Calculated formation energy and volume per atom of crystals that contain iridium

The formation energy and volume per atom of the 10 crystals that contain iridium in the following table are calculated values, obtained with PW91 as implemented in SIESTA. The mean atomic mass is fixed by the formula of each crystal and is therefore not a calculated quantity. Whether every crystal listed here can be made is not something these calculations reveal, and some are known only as computed structures.

```
crystal             mean atomic mass (u)  formation energy (eV/atom)  volume per atom (Å³)
Ir4SiGe (P-6m2)                    144.9                      -0.155                  14.4
Ir3Sn2S2 (R-3m)                    125.5                      -0.248                  18.8
PtIr3Si2Ge2 (Pm)                   121.6                      -0.459                  15.6
Ni2Ir2Si3Ge (Pm)                    82.3                      -0.494                  14.1
Co2Ni4PtIrSi8 (Cm)                  60.3                      -0.526                  13.0
IrRuW2O8 (Cmm2)                     65.7                      -1.655                  11.2
TiIr2WO8 (Pm)                       62.0                      -1.728                  11.1
IrW2MoO8 (Cmm2)                     65.3                      -1.803                  11.3
TiIrO4 (Cmmm)                       50.7                      -1.983                  10.8
TiIrW2O8 (Cmm2)                     61.3                      -2.098                  11.2
```

- There is a general tendency for the volume per atom to be larger in crystals whose formation energy is higher.
- This is not without exceptions. IrRuW2O8, whose formation energy of -1.655 eV/atom is higher than that of IrW2MoO8 (-1.803 eV/atom), has a volume per atom of 11.2 Å³, which is smaller than the 11.3 Å³ of IrW2MoO8.
- The 5 crystals that contain oxygen have a mean volume per atom of 11.1 Å³, while the remaining ones average 15.2 Å³.
- The volume per atom is largest for Ir3Sn2S2, at 18.8 Å³, and smallest for TiIrO4, at 10.8 Å³.